For each of 8 point defects in crystals that contain oxygen, the following table gives the gap between filled and empty levels, maximum atomic spin moment and change in volume per atom as calculated with rev-vdW-DF2 in VASP.

| crystal | crystal structure | defect | gap between filled and empty levels (eV) | max. spin moment of an atom (μB) | change in volume (%) |
|---|---|---|---|---|---|
| ZnPb2O3 | P4mm | 25% In | 0.000 | 0.26 | -1.099 |
| MgSnO3 | R3m | Al-doped, +2% biaxial strain in the (0001) plane, cell of 35 atoms | 0.000 | 0.16 | -2.203 |
| TlSbO2 | P4mm | 25% Zn, −2.25% biaxial strain in the (001) plane | 0.000 | 0.14 | -2.910 |
| NiH2O2 | P-3m1 | Fe-doped, cell of 45 atoms | 0.026 | 3.68 | 0.967 |
| WMoO6 | Pm | Ta-doped, cell of 32 atoms | 0.078 | 0.47 | 0.505 |
| MoO3 | P2_1/m | 8.33% N | 0.224 | 0.51 | 0.989 |
| PbO | P4/nmm | 6.25% Ag | 0.225 | 0.36 | -0.233 |
| Li2O | antifluorite | Hg-doped, cell of 48 atoms | 0.331 | 0.21 | 6.449 |

There is a general tendency for the change in volume per atom to be larger where the gap between filled and empty levels is larger. Compared with Fe-doped NiH2O2, PbO with 6.25% Ag has a larger gap between filled and empty levels (0.225 eV vs. 0.026 eV) and still a smaller change in volume per atom (-0.233 % vs. 0.967 %), contrary to the trend.